# A computational survey of band gap, effective hole mass and effective electron mass in crystals that contain sulfur

For 9 crystals that contain sulfur, the band gap, effective hole mass and effective electron mass given below were computed with SIESTA at the optB88-vdW level. All calculations were performed on structures previously relaxed at the r2SCAN+D3(BJ) level.

```
crystal    structure  band gap (eV)  hole mass (mₑ)  electron mass (mₑ)
GaInS2        P6_3mc           1.03           0.337                0.16
PtSn2S6         C2/m           1.23           0.644                0.45
HfSeS         P2_1/m           0.75           0.295                0.73
In3Se2S           Cm           0.51           0.182                0.10
HfSnSe2S2       P3m1           0.65           0.324                0.41
HC5SIO        P2_1/c           1.00           1.481                2.88
ZrSnSe2S2       P3m1           0.57           0.320                0.44
GaIn3Se3S       P3m1           0.51           0.182                0.10
HfSeS           C2/m           0.77           0.298                0.57
```

The band gap generally follows the effective hole mass, being larger in crystals whose effective hole mass is larger. A counterexample is given by HfSnSe2S2 and HfSeS (C2/m). With an effective hole mass of 0.324 mₑ, HfSnSe2S2 exceeds HfSeS (C2/m) (0.298 mₑ) in this respect, but its band gap, 0.65 eV, is smaller than the 0.77 eV found for HfSeS (C2/m).

A comparable exception arises for ZrSnSe2S2 and HfSeS (P2_1/m). The larger effective hole mass belongs to ZrSnSe2S2 (0.320 mₑ, compared with 0.295 mₑ for HfSeS (P2_1/m)), but the band gap of ZrSnSe2S2, 0.57 eV, is smaller than that of HfSeS (P2_1/m), 0.75 eV. Crystals that contain selenium, 6 in number, show a mean band gap of 0.63 eV, whereas the others show a mean of 1.09 eV. Calculations of this kind do not establish whether all of these crystals can be synthesised, and some of them exist only as hypothetical structures.